## Elastic constant C11, mean nearest-neighbour distance and bulk modulus of crystals that contain tin

Here are the calculated elastic constant C11, mean nearest-neighbour distance and bulk modulus of 17 crystals that contain tin. Method: PBE, run in the unnamed plane-wave code. The mean atomic mass was not computed. It is taken from each formula.

```
crystal,structure,C11 (GPa),mean nearest-neighbour distance (Å),mean atomic mass (u),bulk modulus (GPa)
RbKSn2O3,R-3m,72.0,2.361,58.6,24
SiSn3C4,P-43m,232.5,2.034,54.0,143
GeSnO3,R32,205.5,2.035,47.9,135
GeSn,R-3m,68.0,2.662,95.7,42
Zn2SnO4,spinel,182.1,2.038,44.8,150
La4InGe4Sn,P4/m,79.1,2.903,108.0,59
Zr3Sn3N8,P-6,113.9,2.059,53.0,106
Y2InSn5,I4/mmm,89.5,3.321,110.8,57
Mg4Si3SnN8,R3m,253.3,1.835,25.8,135
Si4SnC5,P3m1,407.1,1.909,29.1,188
Sn2SeS,R-3m,88.9,2.955,87.1,51
GeSnTeSe,R3m,78.5,2.867,99.5,32
Sr2TiSnO6,P4/mmm,290.1,2.144,43.8,156
NbSn3S8,R-3m,57.3,2.546,58.8,35
BeSnP2,I-42d,122.2,2.283,47.4,73
HgSnCO,R3m,164.2,2.109,86.8,98
Sn4Te3S5,R3m,43.5,2.706,84.8,30
```

The highest bulk modulus is found for Si4SnC5 (188 GPa), the lowest bulk modulus for RbKSn2O3 (24 GPa). Crystals with a higher bulk modulus mostly have a higher elastic constant C11 as well. Zn2SnO4 is an exception. Its bulk modulus is higher than that of Mg4Si3SnN8 (150 GPa against 135 GPa), but its elastic constant C11 is lower (182.1 GPa against 253.3 GPa).